The table lists the mean nearest-neighbour distance, maximum zone-centre phonon frequency without LO shift and density of 10 crystals of space group I-4m2, calculated with PET-MAD-S 1.6 in UPET.

```
crystal      mean nearest-neighbour distance (Å)  max. phonon at Γ, no LO shift (cm⁻¹)  density (g/cm³)
W4BS                                      2.2778                                   624             15.2
W4BSe                                     2.3871                                   523             15.1
W4BTe                                     2.5802                                   261             14.3
LiTa2InN4                                 2.1737                                   638             10.5
GaSn                                      2.8334                                   152              6.8
MgPb4Te3Se2                               2.9589                                   254              5.8
ScGeSbTe4                                 2.9482                                   191              5.8
Si2Sn                                     2.4937                                   442              3.9
Al2GaAsP2                                 2.3870                                   445              3.4
AlB2PN2                                   1.7765                                   947              3.2
```

As a tendency, mean nearest-neighbour distance and maximum zone-centre phonon frequency without LO shift move in opposite directions across these crystals. MgPb4Te3Se2 has a larger mean nearest-neighbour distance than GaSn (2.9589 Å against 2.8334 Å), yet its maximum zone-centre phonon frequency without LO shift is higher: 254 cm⁻¹ against 152 cm⁻¹. In the series W4BS 624 cm⁻¹, W4BSe 523 cm⁻¹, W4BTe 261 cm⁻¹, one element moves down its group, and the maximum zone-centre phonon frequency without LO shift falls at each step.